## Films with (11-20) faces compared by band gap, electron affinity and ionisation energy

For 10 films with (11-20) faces, the table gives the band gap, electron affinity and ionisation energy as calculated with HSE06@PBE in GPAW. Before these calculations, we relax the crystal structures with r2SCAN.

```json
[
  {"crystal": "CdHClO(11-20)", "crystal structure": "P6_3mc", "film": "7.3 Å", "band gap (eV)": 4.6, "electron affinity (eV)": 3.789, "ionisation energy (eV)": 8.40},
  {"crystal": "SiC(11-20)", "crystal structure": "wurtzite", "film": "9.2 Å, H-capped", "band gap (eV)": 3.8, "electron affinity (eV)": 1.840, "ionisation energy (eV)": 5.66},
  {"crystal": "CsLuS2(11-20)", "crystal structure": "R-3m", "film": "8.1 Å", "band gap (eV)": 3.4, "electron affinity (eV)": 1.488, "ionisation energy (eV)": 4.93},
  {"crystal": "MgCdSe2(11-20)", "crystal structure": "R3m", "film": "4.3 Å", "band gap (eV)": 3.3, "electron affinity (eV)": 3.382, "ionisation energy (eV)": 6.70},
  {"crystal": "ZnCdSe2(11-20)", "crystal structure": "P3m1", "film": "4.1 Å", "band gap (eV)": 3.3, "electron affinity (eV)": 3.362, "ionisation energy (eV)": 6.65},
  {"crystal": "MgCd2Te2Se(11-20)", "crystal structure": "P3m1", "film": "4.5 Å", "band gap (eV)": 3.0, "electron affinity (eV)": 3.122, "ionisation energy (eV)": 6.15},
  {"crystal": "CdZnS2(11-20)", "crystal structure": "R3m", "film": "7.9 Å", "band gap (eV)": 3.0, "electron affinity (eV)": 3.788, "ionisation energy (eV)": 6.78},
  {"crystal": "MgHgSe2(11-20)", "crystal structure": "R3m", "film": "6.4 Å", "band gap (eV)": 2.2, "electron affinity (eV)": 3.950, "ionisation energy (eV)": 6.18},
  {"crystal": "LiBC(11-20)", "crystal structure": "P6_3/mmc", "film": "6.9 Å", "band gap (eV)": 1.7, "electron affinity (eV)": 3.030, "ionisation energy (eV)": 4.76},
  {"crystal": "Na2PdC2(11-20)", "crystal structure": "P-3m1", "film": "6.7 Å", "band gap (eV)": 1.6, "electron affinity (eV)": 3.265, "ionisation energy (eV)": 4.84}
]
```

We find the largest electron affinity for MgHgSe2(11-20), at 3.950 eV, and the smallest electron affinity for CsLuS2(11-20), at 1.488 eV. On the whole, the crystals with the larger electron affinity also have the higher ionisation energy.

MgHgSe2(11-20) and MgCdSe2(11-20) break the tendency. The electron affinity is larger for MgHgSe2(11-20) (3.950 eV, against 3.382 eV), while the ionisation energy is lower for MgHgSe2(11-20) (6.18 eV, against 6.70 eV). Likewise, LiBC(11-20) has a larger electron affinity than CsLuS2(11-20) (3.030 eV against 1.488 eV), and still its ionisation energy of 4.76 eV is lower than the 4.93 eV we compute for CsLuS2(11-20). On average, the electron affinity is 3.489 eV for the 5 crystals that contain cadmium and 2.715 eV for the others.